For 11 films that contain hafnium, the density of states near the Fermi level and work function were calculated with r2SCAN, using VASP. The table collects the results. The geometries are those obtained by relaxing each crystal with PBE.

| crystal | crystal structure | film | DOS within 0.2 eV of the Fermi level (states/eV per atom) | work function (eV) |
|---|---|---|---|---|
| HfC(001) | rock salt | 9.3 Å | 0.13 | 4.0 |
| HfMoN2(11-20) | P-6m2 | 5.5 Å | 0.24 | 3.5 |
| ZrHf2CN2(10-10) | P-3m1 | 8.4 Å | 0.32 | 3.9 |
| Hf2TaNbC4(010) | C2/m | 6.4 Å | 0.36 | 3.7 |
| HfTiSiC(010) | Pmc2_1 | 14.4 Å | 0.40 | 4.0 |
| HfTiSi2(010) | P2_1/m | 5.6 Å | 0.43 | 4.0 |
| HfTi4N5(001) | I4/m | 8.7 Å | 0.44 | 2.6 |
| Hf2Ti2CN3(11-20) | R-3m | 7.8 Å | 0.45 | 3.3 |
| Hf4N3(11-20) | R3m | 6.4 Å | 0.56 | 3.6 |
| Hf3W3S2O10(010) | – | 10 Å, S at the surface | 0.56 | 4.3 |
| Hf3Ge2(100) | P4/mbm | 10.8 Å | 0.76 | 3.9 |

The highest density of states near the Fermi level belongs to Hf3Ge2(100) (0.76 states/eV per atom), the lowest density of states near the Fermi level to HfC(001) (0.13 states/eV per atom). No clear connection between the density of states near the Fermi level and the work function appears among these crystals.